Table: volume per atom and density of crystals that contain zinc

This table covers 16 crystals that contain zinc. It shows volume per atom and density. These were computed with rigid-ion Morse, using LAMMPS. Note on the mass column: it is taken from the formula, not from the calculations.

```
crystal	structure	volume per atom (Å³)	mean atomic mass (u)	density (g/cm³)
ZnSnO3	Cm	11.90	46	6.476
Zn2SnO4	Cmmm	11.61	45	6.404
ZnNi3O4	R-3m	9.16	38	6.922
MgZn6O7	R3m	11.72	38	5.350
CaZn3O4	R3m	13.16	38	4.737
MgZn3O4	Pmm2	11.77	36	5.017
CaZnO2	P4/mmm	11.84	34	4.822
ZnAl2SnO6	P-6m2	10.71	33	5.177
Ca2MgZn3O6	R3	13.66	33	4.017
MgZnO2	Pmmn	9.29	30	5.439
MgZnO2	R-3m	9.29	30	5.440
Mg2ZnO3	P6_3mc	11.92	27	3.762
MgZnSi2GeO8	Cm	10.35	27	4.275
MgSc2ZnAl2O8	Imm2	10.72	26	4.002
MgZnSi2O6	Cm	10.04	24	3.999
Mg5ZnO6	P31m	11.99	24	3.264
```

ZnNi3O4 has the highest density, at 6.922 g/cm³. Mg5ZnO6 has the lowest, at 3.264 g/cm³. Compare mean atomic mass and density. In most cases, the crystal with the higher mean atomic mass also has the higher density. The tendency does not hold for CaZn3O4 and MgZnO2 (R-3m). The mean atomic mass is 38 u for CaZn3O4 and 30 u for MgZnO2 (R-3m). The density is 4.737 g/cm³ for CaZn3O4 and 5.440 g/cm³ for MgZnO2 (R-3m), so lower for CaZn3O4. The volume per atom of CaZn3O4 is 13.16 Å³. For MgZnO2 (R-3m) it is 9.29 Å³. This is why CaZn3O4 is the less dense crystal, even with the heavier atoms. Density depends only on mass and volume per atom. Split the table in two. The 3 crystals that contain tin have a mean density of 6.019 g/cm³. The rest have a mean of 4.696 g/cm³.